For 6 crystals of the WC type, I ran PBE+D2 calculations in Quantum ESPRESSO and collected the density, lattice parameter a and density of states near the Fermi level in the table below.

```
crystal,density (g/cm³),a (Å),DOS within 0.2 eV of the Fermi level (states/eV per atom)
NiPd,10.676,2.6732,1.9
CoPd,10.673,2.6651,1.0
FePd,10.031,2.6909,0.9
MoN,9.200,2.8496,0.5
MoP,7.332,3.2317,0.4
LiPd,7.076,2.7637,0.3
```

NiPd has the highest density of states near the Fermi level in the table at 1.9 states/eV per atom, and LiPd the lowest density of states near the Fermi level at 0.3 states/eV per atom. If you rank the rows by density, the density of states near the Fermi level comes out in the same order with no exceptions.